A worked example: volume per atom and elastic constant C12 in crystals that contain magnesium

We calculated the volume per atom and elastic constant C12 of 17 crystals that contain magnesium with rev-vdW-DF2, running the calculations in VASP. The table gathers the results. One column needs no calculation at all: the mean atomic mass comes straight from the formula.

| crystal | structure | mean atomic mass (u) | volume per atom (Å³) | C12 (GPa) |
|---|---|---|---|---|
| MgI2 | CdI2 type | 92.7 | 34.17 | 14 |
| Mg3ZnI8 | P-3m1 | 96.1 | 33.63 | 16 |
| Sr2MgS3 | P-3m1 | 49.3 | 23.73 | 40 |
| Mg3H4O5 | P-3m1 | 13.1 | 8.34 | 56 |
| MgPb2S3 | P-3m1 | 89.1 | 23.39 | 41 |
| Mg2Ga2Te2S3 | P-3m1 | 59.9 | 24.08 | 30 |
| Mg2Al2Te2S3 | P-3m1 | 50.4 | 24.05 | 29 |
| MgZnCl4 | P-4m2 | 38.6 | 24.91 | 4 |
| MgCl2 | R-3m | 31.7 | 22.15 | 19 |
| MgSe2 | Pa-3 | 60.7 | 22.52 | 32 |
| MgGa2Se4 | R-3m | 68.5 | 24.48 | 34 |
| MgZn3I8 | P-3m1 | 103.0 | 32.53 | 21 |
| MgCl2 | CdI2 type | 31.7 | 22.06 | 18 |
| MgC2 | rutile | 16.1 | 12.70 | 121 |
| MgGa3 | Cu3Au type | 58.4 | 18.43 | 41 |
| MgH2O2 | P-3m1 | 11.7 | 8.02 | 46 |
| Mg2In2Te2S3 | P-3m1 | 70.0 | 26.26 | 29 |

Scanning the elastic constant C12 column, you will find the largest value for MgC2, at 121 GPa, and the smallest for MgZnCl4, at 4 GPa. A crystal with a larger volume per atom will, more often than not, have a lower elastic constant C12. MgGa2Se4 and MgCl2 (CdI2 type) run against this tendency. MgGa2Se4 has the larger volume per atom of the two (24.48 Å³ and 22.06 Å³), while its elastic constant C12 is higher (34 GPa and 18 GPa). Group the crystals by whether they contain chlorine. The 3 that do have a mean elastic constant C12 of 14 GPa, the others one of 39 GPa. Going down a group for one element does not always move the elastic constant C12 one way, as Mg2Al2Te2S3 29 GPa, Mg2Ga2Te2S3 30 GPa, Mg2In2Te2S3 29 GPa shows.